Crystals that contain nitrogen: volume per atom and density

Using MACE at the MACE-MPA-0 level, the volume per atom and density were obtained for 13 crystals that contain nitrogen. They are listed below. The mean atomic mass column is obtained from the formula, not from the calculations. Calculations of this kind do not show whether all of these crystals can be made, and some exist only on paper.

| crystal | structure | volume per atom (Å³) | density (g/cm³) | mean atomic mass (u) |
|---|---|---|---|---|
| Sc5Al2N7 | C2/m | 10.660 | 4.19 | 26.9 |
| Al3B4PN6 | Imm2 | 8.616 | 3.29 | 17.1 |
| Sr3MnN3 | P6_3/m | 19.302 | 4.42 | 51.4 |
| Sc2InN3 | Amm2 | 13.915 | 4.91 | 41.1 |
| Hf2CN | Pmmn | 12.007 | 13.24 | 95.7 |
| Hf5SiN8 | R-3m | 12.380 | 9.89 | 73.8 |
| Mn4N | Pm-3m | 10.427 | 7.45 | 46.8 |
| ScAlInN3 | Imm2 | 11.033 | 5.74 | 38.1 |
| TaMo2CN2 | Amm2 | 10.337 | 11.05 | 68.8 |
| ZrTiCr2N4 | Pmm2 | 9.676 | 6.42 | 37.4 |
| Sc2GaInN4 | P2/m | 11.371 | 6.03 | 41.3 |
| GaAlN2 | Pmmn | 9.068 | 5.71 | 31.2 |
| Ga4AsP2N | R3m | 19.191 | 4.65 | 53.7 |

Where the mean atomic mass is higher, the density is mostly higher too. Sr3MnN3 and ZrTiCr2N4 go against this: Sr3MnN3 has the higher mean atomic mass (51.4 u against 37.4 u), yet its density is lower (4.42 g/cm³ against 6.42 g/cm³). Although the atoms of Sr3MnN3 are heavier, it is the less dense of the two because they take up more room: 19.302 Å³ per atom against 9.676 Å³ for ZrTiCr2N4. Of all the entries, Hf2CN has the highest density, at 13.24 g/cm³. The lowest is that of Al3B4PN6, at 3.29 g/cm³. Averaged over the 4 crystals that contain aluminium, the density is 4.73 g/cm³, against 7.56 g/cm³ for the rest.